The table below lists the lattice parameter a, elastic constant C11 and elastic constant C44 of 17 crystals of space group P3m1 that contain nitrogen, all calculated with PET-MAD-S 1.6 in UPET.

| crystal | a (Å) | C11 (GPa) | C44 (GPa) |
|---|---|---|---|
| ZrHf3Nb2N6 | 3.219 | 364.69 | 168.51 |
| Nb2V2CN3 | 2.852 | 521.22 | 199.36 |
| Al3P2N | 3.616 | 157.32 | 52.96 |
| Al2In4PN5 | 3.435 | 192.67 | 51.81 |
| TaV2CN2 | 2.835 | 585.51 | 192.04 |
| Ti3Mo3C2N4 | 2.930 | 455.36 | 205.42 |
| TaRuN2 | 3.255 | 330.09 | 7.40 |
| In3SbAsN | 4.115 | 82.78 | 21.79 |
| AlGa5P2N4 | 3.362 | 221.07 | 67.31 |
| ScAlIn4N6 | 3.461 | 229.69 | 50.20 |
| InTlN2 | 3.616 | 182.96 | 37.21 |
| GaInN2 | 3.361 | 257.14 | 62.88 |
| Al2Ga3BiN6 | 3.203 | 322.65 | 11.02 |
| Ga3SbAsN | 3.854 | 71.84 | 32.04 |
| TaWMo2N4 | 3.032 | 311.53 | 38.21 |
| TaAlCN | 3.241 | 330.69 | 68.71 |
| Y2ScAlGa4N8 | 3.346 | 247.27 | 9.01 |

Of the crystals in the table, In3SbAsN has the largest lattice parameter a, 4.115 Å, and TaV2CN2 has the smallest, 2.835 Å. Compare the lattice parameter a with the elastic constant C11: where the first is larger, the second is usually lower. The tendency does not hold for TaAlCN and TaWMo2N4. The lattice parameter a of TaAlCN is larger, 3.241 Å against 3.032 Å, but its elastic constant C11, 330.69 GPa, is higher than that of TaWMo2N4, 311.53 GPa. Split the table into the 4 crystals that contain carbon and the rest. The mean lattice parameter a is 2.965 Å in the first group and 3.452 Å in the second.